**Calculated minimum optical phonon frequency and elastic constant C44 for crystals that contain indium**

The table lists minimum optical phonon frequency and elastic constant C44 for 13 crystals that contain indium, calculated with LDA in CP2K 2026.2.

\begin{tabular}{lrrr}
\hline
crystal & structure & min. optical phonon at Γ (cm⁻¹) & C44 (GPa) \\
\hline
In3BN4 & P-43m & 123.6 & 108 \\
Ga2InBiO6 & P-3m1 & 61.8 & 93 \\
ScInO3 & R3c & 144.6 & 75 \\
GaInN2 & P3m1 & 105.9 & 62 \\
GaIn2As2P & I-4m2 & 58.1 & 45 \\
GaInSb2 & P-4m2 & 41.3 & 34 \\
AlGaInAs3 & P3m1 & 43.9 & 33 \\
InBSbN & P3m1 & 67.9 & 32 \\
In4Sb3P & P-4m2 & 35.2 & 31 \\
GaIn3Sb4 & P-43m & 39.0 & 30 \\
GaIn2Bi2P & I-4m2 & 27.1 & 29 \\
AlIn2SbAs2 & P3m1 & 34.9 & 25 \\
GaInSe2 & P-3m1 & 13.0 & 8 \\
\hline
\end{tabular}

The elastic constant C44 ranges from 8 GPa for GaInSe2 to 108 GPa for In3BN4. In most pairs of crystals, the one with the higher elastic constant C44 also has the higher minimum optical phonon frequency. The comparison of Ga2InBiO6 with GaInN2 runs against the tendency: the elastic constant C44 of Ga2InBiO6 is higher (93 GPa against 62 GPa), whereas its minimum optical phonon frequency is lower (61.8 cm⁻¹ against 105.9 cm⁻¹). Separating the table into crystals that contain nitrogen and those that do not gives mean elastic constants C44 of 67 GPa for the 3 in the first group and 40 GPa for the rest.